### Calculated volume per atom, shear modulus and Poisson's ratio for crystals that contain selenium

This entry gives volume per atom, shear modulus and Poisson's ratio for 10 crystals that contain selenium. The values come from PET-MAD-S 1.6+D3(BJ) calculations in UPET.

```
crystal             volume per atom (Å³)  shear modulus (GPa)  Poisson's ratio
MoTeSe (R3m)                       22.73                 33.0             0.20
ZnInAsSe (R3m)                     25.38                 25.2             0.31
Hf2Se3S (P-3m1)                    24.40                 23.0             0.23
In2SeS (Pmn2_1)                    25.24                 20.7             0.24
ZrHfSe4 (P-3m1)                    25.24                 20.6             0.23
AlGa2In3Se3S3 (Cm)                 25.23                 19.1             0.26
ZrSn3Se7S (Cm)                     25.70                 18.9             0.27
GaTlTeSe (P-6m2)                   30.50                 14.3             0.28
Mg5Hg2Te6Se (Imm2)                 32.44                 13.6             0.35
Hg4Se3S (P-1)                      26.69                 10.2             0.30
```

Mg5Hg2Te6Se has the highest Poisson's ratio in the table, 0.35. MoTeSe has the lowest Poisson's ratio, 0.20. There is a tendency here. Crystals with a higher Poisson's ratio usually have a larger volume per atom. An example that breaks the trend is ZnInAsSe, whose Poisson's ratio of 0.31 is higher than the 0.28 of GaTlTeSe, but whose volume per atom of 25.38 Å³ is smaller than the 30.50 Å³ of GaTlTeSe.